# Films that contain sulfur, calculated ionisation energy, surface energy and band gap

Table lists 15 films that contain sulfur with ionisation energy, surface energy and band gap, calculated with PBEsol in Quantum ESPRESSO.

```
crystal           crystal structure    film  ionisation energy (eV)  surface energy (J/m²)  band gap (eV)
ZnCd3Se2S2(010)                  Cm  10.3 Å                   5.889                   0.34           1.65
Cd4Te2SeS(11-20)                R3m   4.4 Å                   5.575                   0.23           1.96
CaMgS2(11-20)                  R-3m   7.7 Å                   4.787                   0.90           2.31
KHS(010)                     P2_1/m   7.3 Å                   4.809                   0.23           3.07
Zn4TeSe2S(11-20)               P3m1   6.0 Å                   5.731                   0.33           2.21
ZnCd2SeS2(010)                 Imm2  12.2 Å                   5.717                   0.44           1.40
LiGaS2(11-20)                  P3m1   7.6 Å                   6.063                   0.29           1.98
CdS2(001)                      Pa-3   9.4 Å                   4.954                   0.33           1.00
ZnHg2Te2S(010)                 Imm2   4.4 Å                   4.752                   0.18           1.00
LiNbS3(11-20)                   R-3   6.1 Å                   6.427                   0.38           0.93
MgCd4Se4S(100)                 Imm2   8.5 Å                   5.795                   0.38           1.52
MgZn3S4(100)                 Pmn2_1   3.8 Å                   6.366                   0.43           3.18
MgZnHgS3(11-20)                P3m1   4.0 Å                   6.355                   0.28           2.76
Cu2S(001)                  P4_32_12  13.0 Å                   4.569                   0.62           0.92
Al2GaInS6(010)                   Cm   5.5 Å                   6.060                   0.37           1.84
```

Checked surface energy against band gap: no clear connection in these data.